For 8 crystals of space group Cmcm I computed the mean nearest-neighbour distance, band gap, effective electron mass and density with r2SCAN+rVV10. The calculations were carried out in VASP 6.6.1, and the table summarizes the results.

| crystal | mean nearest-neighbour distance (Å) | band gap (eV) | electron mass (mₑ) | density (g/cm³) |
|---|---|---|---|---|
| GaIn2N3 | 2.042 | 0.5 | 0.08 | 7.013 |
| PbTe | 3.013 | 0.9 | 0.20 | 8.184 |
| InB2N3 | 1.545 | 1.1 | 0.49 | 4.847 |
| B3PN2 | 1.535 | 1.1 | 0.61 | 2.266 |
| PbS | 2.685 | 1.3 | 0.24 | 7.677 |
| Sn3SO6 | 1.830 | 2.7 | 1.39 | 4.894 |
| GaB2N3 | 1.504 | 2.9 | 0.52 | 3.769 |
| Ge3SO6 | 1.749 | 3.2 | 0.77 | 4.006 |

I observe a general tendency for the density to be higher in crystals whose mean nearest-neighbour distance is larger, with some exceptions. I find a departure from this tendency in B3PN2 and GaB2N3. The mean nearest-neighbour distance is 1.535 Å for B3PN2 and 1.504 Å for GaB2N3, so it is larger for B3PN2, yet the density of B3PN2, 2.266 g/cm³, is lower than the 3.769 g/cm³ of GaB2N3.

The crystals InB2N3 and B3PN2 have nearly the same mean nearest-neighbour distance, 1.545 Å and 1.535 Å, yet their densities differ clearly, 4.847 g/cm³ against 2.266 g/cm³. The calculated mean nearest-neighbour distance is smallest for GaB2N3, with 1.504 Å, and largest for PbTe, with 3.013 Å.